Here we list 8 crystals of space group C222 together with their band gaps. The values are results of SCAN calculations that we run in GPAW. The crystal structures used here are relaxed beforehand with r2SCAN. The mean atomic mass is not a calculated result. It follows from the formula.

```
crystal	mean atomic mass (u)	band gap (eV)
Al6AsP5	32.6	1.792
Ge2SnO6	40.0	3.157
In6AsP5	76.6	0.728
Ta2NbSi6	69.3	0.000
Ta2WSi6	79.4	0.000
Ga6AsP5	54.0	1.768
YNb2V4Sn6	91.6	0.000
Ta2MoSi6	69.6	0.000
```

The table shows a tendency for mean atomic mass to fall where band gap rises. The tendency does not hold for In6AsP5 and Ta2NbSi6. With 0.728 eV against 0.000 eV, In6AsP5 has the larger band gap, yet its mean atomic mass (76.6 u) is higher than that of Ta2NbSi6 (69.3 u). Going down a group in the series Al6AsP5 1.792 eV, Ga6AsP5 1.768 eV, In6AsP5 0.728 eV, the band gap decreases at every step.